Here we collect the density, elastic constant C11, transverse speed of sound and longitudinal speed of sound of 7 crystals of two elements. Every value was calculated with PBE, using GPAW 26.7.0.

```
crystal	structure	density (g/cm³)	C11 (GPa)	transverse speed of sound (km/s)	longitudinal speed of sound (km/s)
RbCl	CsCl type	3.151	39.96	1.66	3.0
LaMg	CsCl type	4.334	45.90	2.19	3.8
ScRu	CsCl type	7.340	241.55	2.72	5.4
PtAs2	Pa-3	10.287	286.84	2.82	4.9
YGa2	P6/mmm	5.947	168.10	2.90	4.8
Si3Ge	P-4m2	3.062	167.64	4.38	7.2
GeO2	rutile	5.928	270.07	4.62	8.0
```

The density ranges from 3.062 g/cm³ for Si3Ge up to 10.287 g/cm³ for PtAs2. On the whole, crystals with a higher density also have a higher elastic constant C11, though not every pair follows this. Not every crystal fits, though. RbCl has a higher density than Si3Ge (3.151 g/cm³ against 3.062 g/cm³), yet a lower elastic constant C11 (39.96 GPa against 167.64 GPa). YGa2 and GeO2 are almost twins in density (5.947 g/cm³ and 5.928 g/cm³) but not in elastic constant C11, where they reach 168.10 GPa and 270.07 GPa.